Here are 13 crystals that contain zirconium, each with its elastic constant C44, shear modulus and elastic constant C11. None of these numbers is measured. They come from r2SCAN calculations that I ran in VASP 6.6.1. Calculations like these cannot tell us whether all of these crystals can actually be made, and some of them exist only on paper.

<table>
<tr><th>crystal</th><th>C44 (GPa)</th><th>shear modulus (GPa)</th><th>C11 (GPa)</th></tr>
<tr><td>ZrIr3 (Cu3Au type)</td><td>212.83</td><td>164.5</td><td>440.18</td></tr>
<tr><td>ZrSe (NiAs type)</td><td>133.99</td><td>72.8</td><td>172.28</td></tr>
<tr><td>Zr3HfN4 (Pm-3m)</td><td>127.12</td><td>163.2</td><td>585.45</td></tr>
<tr><td>ZrCo2 (cubic Laves)</td><td>105.26</td><td>92.3</td><td>302.17</td></tr>
<tr><td>ZrW2 (cubic Laves)</td><td>103.03</td><td>93.7</td><td>332.44</td></tr>
<tr><td>ZrAl (P4/mmm)</td><td>102.99</td><td>60.8</td><td>171.28</td></tr>
<tr><td>ZrHfSiGeO8 (I-4m2)</td><td>100.97</td><td>102.1</td><td>407.82</td></tr>
<tr><td>ZrSiGeSnO8 (I-4m2)</td><td>91.47</td><td>93.5</td><td>367.42</td></tr>
<tr><td>ZrRu (CsCl type)</td><td>70.43</td><td>90.0</td><td>365.28</td></tr>
<tr><td>ZrMo2 (cubic Laves)</td><td>66.53</td><td>60.0</td><td>265.76</td></tr>
<tr><td>ZrCr2 (cubic Laves)</td><td>54.65</td><td>51.3</td><td>254.54</td></tr>
<tr><td>ZrTaSi2 (P4/mmm)</td><td>35.87</td><td>64.0</td><td>218.89</td></tr>
<tr><td>ZrCdCu2Se4 (I-42m)</td><td>15.67</td><td>13.8</td><td>74.21</td></tr>
</table>

Of all the crystals in the table, ZrIr3 has the highest elastic constant C44, 212.83 GPa. The lowest elastic constant C44, 15.67 GPa, belongs to ZrCdCu2Se4. I see a general tendency for the shear modulus to be higher when the elastic constant C44 is higher. It is a tendency, not a law. The tendency does not hold for ZrSe compared with ZrHfSiGeO8. Although the elastic constant C44 of ZrSe is higher (133.99 GPa against 100.97 GPa), its shear modulus, 72.8 GPa, is lower than the 102.1 GPa of ZrHfSiGeO8. I found another exception in ZrAl and ZrRu. Although ZrAl has the higher elastic constant C44 of the two, 102.99 GPa versus 70.43 GPa, its shear modulus is lower: 60.8 GPa against 90.0 GPa for ZrRu. Here only one element changes, going down a group, and the elastic constant C44 climbs at each step: ZrCr2 54.65 GPa, ZrMo2 66.53 GPa, ZrW2 103.03 GPa.